# Table of minimum optical phonon frequency, maximum zone-centre phonon frequency without LO shift and density for crystals of space group I4/mmm

Calculations with PBEsol in the unnamed plane-wave code supplied the minimum optical phonon frequency, maximum zone-centre phonon frequency without LO shift and density shown below for 8 crystals of space group I4/mmm.

```json
[
  {"crystal": "Zr3HfN4", "min. optical phonon at Γ (cm⁻¹)": 136, "max. phonon at Γ, no LO shift (cm⁻¹)": 511, "density (g/cm³)": 9.019},
  {"crystal": "VCo2Si2", "min. optical phonon at Γ (cm⁻¹)": 133, "max. phonon at Γ, no LO shift (cm⁻¹)": 590, "density (g/cm³)": 6.203},
  {"crystal": "Nb2W2C3", "min. optical phonon at Γ (cm⁻¹)": 107, "max. phonon at Γ, no LO shift (cm⁻¹)": 722, "density (g/cm³)": 11.879},
  {"crystal": "LaRu2As2", "min. optical phonon at Γ (cm⁻¹)": 97, "max. phonon at Γ, no LO shift (cm⁻¹)": 278, "density (g/cm³)": 8.916},
  {"crystal": "CuAu2", "min. optical phonon at Γ (cm⁻¹)": 77, "max. phonon at Γ, no LO shift (cm⁻¹)": 201, "density (g/cm³)": 16.713},
  {"crystal": "Ga2InC2", "min. optical phonon at Γ (cm⁻¹)": 36, "max. phonon at Γ, no LO shift (cm⁻¹)": 451, "density (g/cm³)": 6.975},
  {"crystal": "Ga3InN4", "min. optical phonon at Γ (cm⁻¹)": -57, "max. phonon at Γ, no LO shift (cm⁻¹)": 601, "density (g/cm³)": 7.672},
  {"crystal": "Au2Pb3O5F2", "min. optical phonon at Γ (cm⁻¹)": -129, "max. phonon at Γ, no LO shift (cm⁻¹)": 598, "density (g/cm³)": 10.214}
]
```

The density and the minimum optical phonon frequency show no clear relation in this table. No crystal in the table exceeds the density of CuAu2, which is 16.713 g/cm³, and none falls below that of VCo2Si2, which is 6.203 g/cm³. The phonon frequencies are tabulated with imaginary values shown as negative. A structure with a negative entry is not stable in this form.